We calculated the mean nearest-neighbour distance and formation energy of 13 crystals of three elements with r2SCAN, running the calculations in VASP 6.6.1. The table gathers the results.

```json
[
  {"crystal": "CdAl2O4", "structure": "spinel", "mean nearest-neighbour distance (Å)": 1.9646, "formation energy (eV/atom)": -2.74},
  {"crystal": "TiTl2F6", "structure": "P-3m1", "mean nearest-neighbour distance (Å)": 2.1069, "formation energy (eV/atom)": -3.01},
  {"crystal": "ZrTi4N5", "structure": "Immm", "mean nearest-neighbour distance (Å)": 2.1254, "formation energy (eV/atom)": -1.94},
  {"crystal": "Hf3SnO8", "structure": "Cmmm", "mean nearest-neighbour distance (Å)": 2.1786, "formation energy (eV/atom)": -3.28},
  {"crystal": "NaInF2", "structure": "R-3m", "mean nearest-neighbour distance (Å)": 2.1864, "formation energy (eV/atom)": -2.37},
  {"crystal": "HfTa2N3", "structure": "P-3m1", "mean nearest-neighbour distance (Å)": 2.2152, "formation energy (eV/atom)": -1.32},
  {"crystal": "Nb2AsN", "structure": "Pc", "mean nearest-neighbour distance (Å)": 2.2186, "formation energy (eV/atom)": -0.68},
  {"crystal": "GeSeS", "structure": "I2_12_12_1", "mean nearest-neighbour distance (Å)": 2.2791, "formation energy (eV/atom)": -0.36},
  {"crystal": "V2Pd4Si3", "structure": "Amm2", "mean nearest-neighbour distance (Å)": 2.4425, "formation energy (eV/atom)": -0.42},
  {"crystal": "Mg3SeS2", "structure": "P3m1", "mean nearest-neighbour distance (Å)": 2.4653, "formation energy (eV/atom)": -1.58},
  {"crystal": "HfTaSi4", "structure": "C2/m", "mean nearest-neighbour distance (Å)": 2.5241, "formation energy (eV/atom)": -0.39},
  {"crystal": "LaZn3Si2", "structure": "P6/mmm", "mean nearest-neighbour distance (Å)": 2.6780, "formation energy (eV/atom)": -0.17},
  {"crystal": "CsPb4As3", "structure": "P4/mmm", "mean nearest-neighbour distance (Å)": 3.1348, "formation energy (eV/atom)": -0.15}
]
```

For mean nearest-neighbour distance, the table runs from 1.9646 Å for CdAl2O4 up to 3.1348 Å for CsPb4As3. There is a tendency here, though not a strict law. A larger mean nearest-neighbour distance generally goes with a higher formation energy.

Not every pair follows this rule. Hf3SnO8 has a larger mean nearest-neighbour distance than CdAl2O4 (2.1786 Å against 1.9646 Å), yet its formation energy is lower: −3.28 eV/atom against −2.74 eV/atom. Even with nearly equal mean nearest-neighbour distance, at 2.1786 Å for Hf3SnO8 and 2.2152 Å for HfTa2N3, the two crystals differ clearly in formation energy, which is −3.28 eV/atom and −1.32 eV/atom.